Below you will find 8 crystals that contain oxygen, together with their effective electron mass, volume per atom and band gap. These numbers were calculated using VASP and PBE. The mean atomic mass is fixed by the formula alone, so it does not depend on the calculations.

| crystal | structure | mean atomic mass (u) | electron mass (mₑ) | volume per atom (Å³) | band gap (eV) |
|---|---|---|---|---|---|
| K2MgSnO4 | F-43m | 36 | 0.395 | 21.9 | 1.8 |
| SiO2 | P6_3/mmc | 20 | 0.586 | 17.3 | 5.4 |
| GaI3O9 | P6_3 | 46 | 0.858 | 15.5 | 3.3 |
| Li5PO | F-43m | 12 | 0.133 | 14.9 | 0.6 |
| CsCuH4SO5 | Cm | 26 | 1.061 | 13.6 | 2.4 |
| HfTa2ZnO8 | P2 | 61 | 1.458 | 11.9 | 3.7 |
| ZrSiGePbO8 | P2 | 44 | 0.330 | 11.1 | 1.2 |
| HfGe2SnO8 | P-4m2 | 48 | 0.188 | 11.0 | 0.8 |

The largest band gap in this table is that of SiO2, 5.4 eV, while the smallest is that of Li5PO, 0.6 eV. The effective electron mass and the band gap tend to rise together in this table, although not without exception. Compared with SiO2, CsCuH4SO5 has the larger effective electron mass (1.061 mₑ against 0.586 mₑ), yet its band gap of 2.4 eV is smaller than the 5.4 eV of SiO2.